## Crystals that contain manganese: calculated net spin moment per atom and volume per atom

The following table gives calculated net spin moment per atom and volume per atom for 13 crystals that contain manganese. The calculations used PBE and were carried out in VASP. Note for newcomers: the mean atomic mass column comes from the chemical formula, not from the calculations.

| crystal | structure | net moment per atom (μB) | volume per atom (Å³) | mean atomic mass (u) |
|---|---|---|---|---|
| Mn2ZnSi2 | Pmma | 0.00 | 13.02 | 46.29 |
| Mn7Ga13Ni6 | R-3m | 0.73 | 13.59 | 63.20 |
| Zr3MnFe8 | R3m | 1.39 | 13.94 | 64.61 |
| MnZnTe2 | C2/m | 0.00 | 23.97 | 93.88 |
| SrMn6B4 | P-3m1 | 1.06 | 13.26 | 41.86 |
| TaMnSb | Pnma | 0.00 | 17.17 | 119.22 |
| Ti2MnTc3 | Cmcm | 0.00 | 15.17 | 73.61 |
| Mn21Sn2B6 | Fm-3m | 0.75 | 10.55 | 50.21 |
| Mn4Rh2C | Fd-3m | 1.66 | 12.45 | 62.51 |
| Ca3Mn4Ge4 | I-43m | 0.56 | 19.06 | 57.32 |
| MnCrC2O6 | R-3 | 0.10 | 10.20 | 22.70 |
| Mn2BiSb | Amm2 | 0.01 | 20.47 | 110.15 |
| MnPd2Bi | Pmma | 0.00 | 18.03 | 119.19 |

The table shows a positive tendency between volume per atom and mean atomic mass. A larger volume per atom mostly comes with a higher mean atomic mass. A counterexample: MnZnTe2 (volume per atom 23.97 Å³, mean atomic mass 93.88 u) and TaMnSb (volume per atom 17.17 Å³, mean atomic mass 119.22 u). The volume per atom of MnZnTe2 is larger, yet its mean atomic mass is lower. Ca3Mn4Ge4 and Zr3MnFe8 are a further exception. The volume per atom is larger for Ca3Mn4Ge4 (19.06 Å³) than for Zr3MnFe8 (13.94 Å³), but the mean atomic mass does not follow, since 57.32 u for Ca3Mn4Ge4 is lower than 64.61 u for Zr3MnFe8. The volume per atom spans a range from 10.20 Å³ for MnCrC2O6 up to 23.97 Å³ for MnZnTe2.